# Films that contain oxygen: band gap, surface energy and net spin moment per atom

In this section we turn to 7 films that contain oxygen, whose band gap, surface energy and net spin moment per atom were calculated with PBEsol using VASP 6.6.1 and are set out in the table below.

```
crystal       crystal structure    film  band gap (eV)  surface energy (J/m²)  net moment per atom (μB)
TiNbO4(100)               I-4m2   5.9 Å          0.000                   0.81                     0.014
YCrO3(100)                 Pnma   8.3 Å          0.348                   1.61                     0.600
CaMnO3(100)                Pnma  10.6 Å          0.350                   1.13                     0.600
VO2(001)                   Pnma   8.4 Å          0.000                   1.09                     0.333
MnO2(001)                rutile   7.1 Å          0.000                   2.00                     0.835
MgCuO2(100)              Pmn2_1   5.0 Å          0.000                   1.09                     0.248
TiCoO3(0001)                R-3  18.4 Å          0.000                   0.91                     0.600
```

Of the crystals listed, MnO2(001) has the highest surface energy, 2.00 J/m², and TiNbO4(100) the lowest, at 0.81 J/m². The net spin moment per atom broadly follows the surface energy, so that crystals whose surface energy is higher tend to have a net spin moment per atom that is larger too. A departure from this tendency is seen for VO2(001) and TiCoO3(0001). Of the two, VO2(001) has the higher surface energy, 1.09 J/m² compared with 0.91 J/m², whereas its net spin moment per atom, 0.333 μB, is smaller than the 0.600 μB of TiCoO3(0001).